### Calculated densities of states near the Fermi level for crystals that contain selenium

I ran PBE calculations in Quantum ESPRESSO for 11 crystals that contain selenium, and the table gives their densities of states near the Fermi level. The geometries come from a prior relaxation carried out with PBEsol. The mean atomic mass column is derived from the formulas, not from the calculations.

```
crystal      structure  mean atomic mass (u)  DOS within 0.2 eV of the Fermi level (states/eV per atom)
ZnPbTeSe           R3m                   120                                                       0.10
SrSn2PbSe6      P4/mmm                   101                                                       0.42
Bi2P2Se3          R-3m                   102                                                       0.27
NbCrSe4           Cmmm                    77                                                       0.51
Ni6SiSe2          I4mm                    60                                                       0.56
KVSe2             C2/c                    62                                                       0.60
Sc2ZrAs2Se2       Pmmm                    70                                                       0.39
AlAuTeSe        P4/nmm                   108                                                       0.25
TaPbSeO3          Amm2                    86                                                       0.51
GaAuTeSe          P3m1                   118                                                       0.20
Zn3Te2Se         P-3m1                    88                                                       0.39
```

The density of states near the Fermi level and the mean atomic mass tend to move in opposite directions in this set. The tendency does not hold for TaPbSeO3 and Sc2ZrAs2Se2. With 0.51 states/eV per atom against 0.39 states/eV per atom, TaPbSeO3 has the higher density of states near the Fermi level, but its mean atomic mass, 86 u, is higher than that of Sc2ZrAs2Se2, 70 u. At the top of the density of states near the Fermi level range is KVSe2 with 0.60 states/eV per atom, and at the bottom is ZnPbTeSe with 0.10 states/eV per atom.